## Mean nearest-neighbour distance, density and formation energy for a set of crystals of space group P6_3/mmc that contain silicon

Calculated values of the mean nearest-neighbour distance, density and formation energy follow for 11 crystals of space group P6_3/mmc that contain silicon. The method is MACE-MPA-0, and the program is MACE. The column of mean atomic mass is derived from the formula and is not a result of the calculations.

```
crystal   mean atomic mass (u)  mean nearest-neighbour distance (Å)  density (g/cm³)  formation energy (eV/atom)
Ir2Si                    137.5                                 2.52             16.5                      -0.304
HfMnSi                    87.2                                 2.57              9.4                      -0.480
HfBeSi                    71.9                                 2.34              8.6                      -0.655
ZnSiPb                   100.2                                 2.95              7.5                       0.483
Ni2Si                     48.5                                 2.33              7.3                      -0.498
Fe3Si                     48.9                                 2.48              7.3                      -0.248
MnFeSi                    46.3                                 2.36              6.8                      -0.349
YAlFe3Si                  51.9                                 2.53              5.9                      -0.407
MgCu2Si                   44.9                                 2.41              5.2                      -0.041
CoSi                      43.5                                 2.24              4.8                       0.058
MnSi                      41.5                                 2.30              4.1                       0.250
```

Crystals with a larger mean nearest-neighbour distance mostly have a higher mean atomic mass as well. An exception: HfMnSi, with a larger mean nearest-neighbour distance than Ir2Si (2.57 Å against 2.52 Å), has a mean atomic mass of 87.2 u, which is lower than the 137.5 u of Ir2Si. Likewise, Fe3Si has a larger mean nearest-neighbour distance than HfBeSi (2.48 Å vs. 2.34 Å) and nevertheless a lower mean atomic mass (48.9 u vs. 71.9 u). For Ir2Si, the mean nearest-neighbour distance is 2.52 Å and the mean atomic mass is 137.5 u. For YAlFe3Si, these are 2.53 Å and 51.9 u. The mean nearest-neighbour distance is nearly the same, the mean atomic mass clearly is not. In the table, ZnSiPb has the largest mean nearest-neighbour distance, at 2.95 Å, and CoSi has the smallest mean nearest-neighbour distance, at 2.24 Å.